Point defects in crystals that contain boron: maximum shift of a host atom and defect formation energy

Here you find 11 point defects in crystals that contain boron with their maximum shift of a host atom and defect formation energy, all calculated with PBEsol using VASP 6.6.1.

```
crystal   crystal structure                                                                   defect  max. shift of a host atom (Å)  defect formation energy (eV)
MgTiB2O6                R-3                                              B vacancy, cell of 39 atoms                          0.284                        10.434
Ga2B3N5                  Cm                               Ga vacancy (site 2 of 2), cell of 29 atoms                          0.191                         4.940
NiB                    Cmcm                                             Ni vacancy, cell of 23 atoms                          0.083                         1.335
Re7B3                P6_3mc                                              B vacancy, cell of 39 atoms                          0.063                         1.254
BPO4                    I-4                                        P-on-B antisite, cell of 30 atoms                          0.681                         5.183
GaBN2                  P3m1                       N vacancy (next to 3 B and 1 Ga), cell of 35 atoms                          0.422                         4.095
GaBO3                  R-3c                                         H interstitial, cell of 41 atoms                          0.174                         2.912
BAs                wurtzite                                              B vacancy, cell of 35 atoms                          0.084                         2.129
CaRh2B2                Fddd                                              B vacancy, cell of 29 atoms                          0.099                         1.718
Na3BN2               P2_1/c                               Na vacancy (4-fold site), cell of 23 atoms                          0.400                         2.484
BaB6                   R-3m  C interstitial, +3% biaxial strain in the (111) plane, cell of 29 atoms                          0.421                         3.311
```

Crystals with a larger maximum shift of a host atom mostly have a higher defect formation energy as well. Among the exceptions I count the N vacancy in GaBN2 and the B vacancy in MgTiB2O6. Here the crystal with the larger maximum shift of a host atom, the N vacancy in GaBN2 (0.422 Å against 0.284 Å), has the lower defect formation energy (4.095 eV against 10.434 eV).

The Na vacancy in Na3BN2 and the Ga vacancy in Ga2B3N5 do not follow the tendency either: the Na vacancy in Na3BN2 has the larger maximum shift of a host atom (0.400 Å against 0.191 Å), yet its defect formation energy is lower (2.484 eV against 4.940 eV). The maximum shift of a host atom ranges from 0.063 Å for the B vacancy in Re7B3 up to 0.681 Å for the P-on-B antisite in BPO4.

I treat the defects as neutral and take the pure elements as the source and sink for exchanged atoms.